## Films with (110) faces: surface energy, work function and mean nearest-neighbour distance

This entry covers 12 films with (110) faces. Their surface energy, work function and mean nearest-neighbour distance were calculated with PBEsol, using GPAW.

| crystal | crystal structure | film | surface energy (J/m²) | work function (eV) | mean nearest-neighbour distance (Å) |
|---|---|---|---|---|---|
| Li(110) | fcc | 9.2 Å | 0.56 | 3.085 | 3.04 |
| FeCo(110) | CsCl type | 15.8 Å | 2.64 | 5.024 | 2.41 |
| WMo2(110) | I4/mmm | 4.4 Å | 3.15 | 4.535 | 2.55 |
| ScPdSb(110) | half-Heusler | 11.1 Å | 1.41 | 3.936 | 2.66 |
| SrB6(110) | Pm-3m | 8.9 Å | 3.04 | 4.924 | 1.87 |
| ZrSiGe(110) | F222 | 4.4 Å | 1.64 | 3.850 | 2.54 |
| WMo(110) | CsCl type | 4.4 Å | 3.21 | 4.601 | 2.56 |
| MgCuSn(110) | half-Heusler | 10.9 Å | 1.00 | 4.266 | 2.63 |
| BeAlB(110) | half-Heusler | 7.0 Å | 1.92 | 4.511 | 2.09 |
| TiAlCoRh(110) | P4mm | 4.2 Å | 1.98 | 4.645 | 2.42 |
| ZnCo2Ge(110) | Heusler | 6.0 Å | 1.69 | 4.929 | 2.41 |
| WSi2(110) | I4/mmm | 11.3 Å | 2.54 | 4.378 | 2.54 |

Sorting by mean nearest-neighbour distance roughly sorts by work function in the opposite direction. The match is not exact. TiAlCoRh(110) and BeAlB(110) do not fit the tendency. The mean nearest-neighbour distance is 2.42 Å for TiAlCoRh(110) and 2.09 Å for BeAlB(110). The work function is 4.645 eV for TiAlCoRh(110) and 4.511 eV for BeAlB(110), so the work function of TiAlCoRh(110) is larger. One more exception comes from WMo(110) and ZrSiGe(110). Although the mean nearest-neighbour distance of WMo(110) is larger at 2.56 Å, compared with 2.54 Å for ZrSiGe(110), the work function of WMo(110) is larger at 4.601 eV, compared with 3.850 eV for ZrSiGe(110).